The following table reports calculated effective hole mass, effective electron mass and minimum direct gap for 8 crystals of two elements, obtained with LDA in GPAW 26.7.0. Prior to these calculations, the crystal structures were relaxed with r2SCAN+D3(BJ).

| crystal | structure | hole mass (mₑ) | electron mass (mₑ) | minimum direct gap (eV) |
|---|---|---|---|---|
| Bi2S3 | Pnnm | 0.422 | 0.14 | 0.4 |
| HgI | I4/mmm | 0.452 | 0.19 | 1.9 |
| CuI | P3m1 | 0.634 | 0.20 | 1.4 |
| MgI2 | CdI2 type | 0.648 | 0.23 | 3.4 |
| BeBr2 | Ibam | 2.593 | 0.29 | 5.1 |
| SiP2 | Pbam | 0.645 | 0.31 | 1.1 |
| BeI2 | Ibam | 2.221 | 0.42 | 4.2 |
| SiBr4 | P2_1/c | 2.475 | 0.55 | 3.9 |

The largest effective electron mass in the table belongs to SiBr4 (0.55 mₑ) and the smallest effective electron mass to Bi2S3 (0.14 mₑ). The effective electron mass and the effective hole mass are positively correlated: where the effective electron mass is larger, the effective hole mass is usually larger too. For BeI2 and BeBr2 the trend is reversed: BeI2 has the larger effective electron mass of the two (0.42 mₑ against 0.29 mₑ), while its effective hole mass is smaller (2.221 mₑ against 2.593 mₑ).